Here we look at 17 films with (101) faces. Their mean nearest-neighbour distance and surface energy, given in the table, come from calculations with EAM carried out in LAMMPS 22 Jul 2025.

| crystal | crystal structure | film | mean nearest-neighbour distance (Å) | surface energy (J/m²) |
|---|---|---|---|---|
| FeNi(101) | P4/mmm | 8.2 Å | 2.486 | 1.536 |
| NiMo2(101) | I4/mcm | 5.5 Å | 2.492 | 2.247 |
| Al2Cu(101) | I4/mcm | 11.3 Å | 2.508 | 1.223 |
| NiMo(101) | P4/nmm | 10.9 Å | 2.536 | 2.084 |
| Ta2Ni(101) | I4/mcm | 5.6 Å | 2.545 | 2.297 |
| Al3Cu2(101) | I4/mmm | 10.9 Å | 2.551 | 1.389 |
| Ta2Co(101) | I4/mcm | 5.7 Å | 2.554 | 2.290 |
| Al4CuPt(101) | P4/mmm | 6.7 Å | 2.558 | 0.606 |
| CoPt(101) | P4/mmm | 10.9 Å | 2.578 | 2.413 |
| TiCu(101) | P4/nmm | 11.1 Å | 2.596 | 1.652 |
| Zr2Ni(101) | I4/mcm | 6.1 Å | 2.671 | 1.904 |
| PdPt(101) | P4/mmm | 11.4 Å | 2.679 | 1.903 |
| Ta2Mo5(101) | I4/mmm | 9.4 Å | 2.730 | 2.536 |
| TiAu4(101) | I4/m | 6.7 Å | 2.730 | 1.172 |
| Ta5W4Mo(101) | P4/mmm | 12.6 Å | 2.756 | 2.663 |
| AgAu(101) | P4/mmm | 14.4 Å | 2.787 | 0.950 |
| Zr2Al(101) | I4/mcm | 4.2 Å | 2.920 | 1.211 |

If we compare the mean nearest-neighbour distance with the surface energy, no clear pattern emerges from these crystals. The crystals NiMo2(101) and Al2Cu(101) have nearly the same mean nearest-neighbour distance, 2.492 Å and 2.508 Å, yet their surface energy differs clearly: 2.247 J/m² against 1.223 J/m². The mean nearest-neighbour distance is largest for Zr2Al(101), at 2.920 Å, and smallest for FeNi(101), at 2.486 Å.